### Crystals of space group F-43m: formation energy, minimum optical phonon frequency and elastic constant C44

Below are the formation energy, minimum optical phonon frequency and elastic constant C44 of 12 crystals of space group F-43m, as calculated using PBEsol in the unnamed plane-wave code.

\begin{tabular}{lrrr}
\hline
crystal & formation energy (eV/atom) & min. optical phonon at Γ (cm⁻¹) & C44 (GPa) \\
\hline
NbMnGaCo & -0.2744 & 207.0 & 114.50 \\
TiMnRhGe & -0.6247 & 216.8 & 105.54 \\
TiVIrMo & -0.5358 & 195.0 & 99.24 \\
Fe2PtSn & -0.0521 & 150.5 & 81.23 \\
TiNi4SiO8 & -1.6099 & 151.0 & 64.52 \\
InCu4Pd & -0.0993 & 75.9 & 56.20 \\
InCu2Ag & 0.0699 & 115.6 & 47.12 \\
LiAgAuSn & -0.3126 & 102.4 & 46.91 \\
LiAlCo4Se8 & -0.4924 & 97.5 & 45.49 \\
CdAu5 & 0.0493 & -45.3 & 37.12 \\
SnSiO4 & -2.0080 & -120.5 & 35.34 \\
Cu2AgSn & 0.1133 & 102.5 & 35.31 \\
\hline
\end{tabular}

At the top of the range for minimum optical phonon frequency is TiMnRhGe, with 216.8 cm⁻¹. At the bottom is SnSiO4, with −120.5 cm⁻¹. Crystals whose elastic constant C44 is higher mostly show a higher minimum optical phonon frequency as well. InCu4Pd and Cu2AgSn are an exception: the elastic constant C44 of InCu4Pd is higher (56.20 GPa against 35.31 GPa), but its minimum optical phonon frequency of 75.9 cm⁻¹ is lower than that of Cu2AgSn (102.5 cm⁻¹). Negative entries in the phonon frequency table should be read as imaginary frequencies. They indicate that the structure is unstable as given.